Calculated volume per atom, formation energy, effective electron mass and band gap for crystals of space group P31m that contain nitrogen

Below are volume per atom, formation energy, effective electron mass and band gap of 16 crystals of space group P31m that contain nitrogen. None of the values is measured. They were computed in VASP 6.6.1 with PBEsol. These calculations do not show whether all of these crystals can be made. Some exist only on paper.

| crystal | volume per atom (Å³) | formation energy (eV/atom) | electron mass (mₑ) | band gap (eV) |
|---|---|---|---|---|
| Al3Ga3As5N | 20.122 | -0.4331 | 0.114 | 0.59 |
| Al2GaIn3N6 | 13.063 | -0.5247 | 0.119 | 0.76 |
| Al6As5N | 20.142 | -0.5205 | 0.134 | 0.69 |
| AlGa9In2N12 | 11.909 | -0.5705 | 0.152 | 1.45 |
| YGa3In2N6 | 13.754 | -0.4841 | 0.152 | 1.02 |
| ScAl2In3N6 | 13.480 | -0.7458 | 0.192 | 1.30 |
| ScAl2Ga3N6 | 11.475 | -1.0909 | 0.238 | 2.73 |
| Al6AsN5 | 11.943 | -1.1837 | 0.262 | 2.74 |
| Al9GaIn2N12 | 11.321 | -1.1408 | 0.266 | 2.03 |
| Al5InN6 | 11.177 | -1.2528 | 0.285 | 3.01 |
| ScAl3In2N6 | 12.679 | -0.9576 | 0.301 | 2.14 |
| YSc3Al3In2N9 | 10.878 | -1.2307 | 0.496 | 1.53 |
| AlGa2B3N6 | 8.429 | -0.7552 | 0.566 | 3.68 |
| Y5AlN6 | 15.736 | -1.6223 | 0.707 | 1.59 |
| Al2GaB3N6 | 8.316 | -0.9138 | 0.714 | 3.86 |
| Sc2AlB3N6 | 9.382 | -0.8887 | 1.217 | 2.27 |

At the top of the volume per atom range is Al6As5N, with 20.142 Å³. At the bottom is Al2GaB3N6, with 8.316 Å³. Sorting by band gap roughly reverses the order by volume per atom. The crystals with a larger band gap mostly show a smaller volume per atom.

The trend fails for Al6AsN5 and YSc3Al3In2N9. By band gap, Al6AsN5 is ahead: 2.74 eV against 1.53 eV. By volume per atom, the result is larger for Al6AsN5: 11.943 Å³ against 10.878 Å³. A mean volume per atom of 17.402 Å³ holds for the 3 crystals that contain arsenic. The remaining ones average 11.661 Å³.